The change in volume per atom, distance to the site's neighbours and substitution energy of 11 tellurium-doped crystals have been calculated with SevenNet-0, using SevenNet 0.13.0. The results are collected in the following table.

| crystal | crystal structure | defect | change in volume (%) | mean distance to neighbours (Å) | substitution energy (eV) |
|---|---|---|---|---|---|
| Li6BiSb | R-3m | Te-doped, −0.5% biaxial strain in the (0001) plane, cell of 32 atoms | −0.517 | 2.83 | −1.1 |
| Al5In3Sb8 | Pm | Te-doped, cell of 32 atoms | 0.451 | 2.81 | −0.3 |
| Ga3SbAsP | P3m1 | Te-doped, cell of 24 atoms | 0.460 | 2.71 | −0.4 |
| InAlSb2 | I-42d | Te-doped, cell of 32 atoms | 0.462 | 2.88 | −0.4 |
| In3Sb2As | Imm2 | Te-doped, +2.25% biaxial strain in the (001) plane, cell of 30 atoms | 0.576 | 2.97 | −0.4 |
| In2S3 | R-3c | Te-doped, cell of 40 atoms | 0.662 | 2.71 | 1.7 |
| MgZn4Se4S | R3m | Te-doped, cell of 30 atoms | 1.474 | 2.69 | 0.9 |
| SnO2 | Pa-3 | Te-doped, cell of 24 atoms | 1.770 | 2.17 | 2.4 |
| In3AsP2 | I-4m2 | Te-doped, cell of 30 atoms | 1.893 | 2.88 | 0.1 |
| PbS | rock salt | Te-doped, cell of 32 atoms | 1.907 | 3.14 | 0.5 |
| Cs2ZnBr4 | Pnma | Te-doped, cell of 28 atoms | 2.015 | 2.57 | 2.3 |

The highest substitution energy in the table is found for Te-doped SnO2 (2.4 eV), the lowest for Te-doped Li6BiSb (−1.1 eV). Crystals with a larger change in volume per atom tend to have a higher substitution energy as well. This tendency is not followed by Te-doped In3AsP2 and Te-doped In2S3. Although Te-doped In3AsP2 has the larger change in volume per atom (1.893 %, compared with 0.662 % for Te-doped In2S3), its substitution energy of 0.1 eV is lower than the 1.7 eV of Te-doped In2S3. A mean substitution energy of −0.5 eV is found for the 5 crystals that contain antimony, compared with 1.3 eV for the rest.

The energies listed are those of neutral defects, with the atoms added or removed taken from or given to the pure elements.